## Bulk modulus and band gap across crystals of two elements

The rows hold 7 crystals of two elements. Their bulk modulus and band gap are calculated values, obtained with PBE0+D3(BJ) in the unnamed code. Mean atomic mass comes from the formula alone, not from the calculations.

| crystal | mean atomic mass (u) | bulk modulus (GPa) | band gap (eV) |
|---|---|---|---|
| K2O (antifluorite) | 31.4 | 36 | 4.1 |
| K2S (antifluorite) | 36.8 | 22 | 4.2 |
| SrF2 (fluorite) | 41.9 | 74 | 9.9 |
| Li2Te (antifluorite) | 47.2 | 32 | 3.7 |
| Rb2S (antifluorite) | 67.7 | 19 | 3.7 |
| AlSb (zinc blende) | 74.4 | 62 | 2.3 |
| HgF2 (fluorite) | 79.5 | 106 | 3.6 |

The band gap ranges from 2.3 eV for AlSb to 9.9 eV for SrF2. Sort the rows by band gap, and the mean atomic mass mostly falls. SrF2 and K2O go against this. SrF2 has the larger band gap (9.9 eV against 4.1 eV) but the higher mean atomic mass (41.9 u against 31.4 u).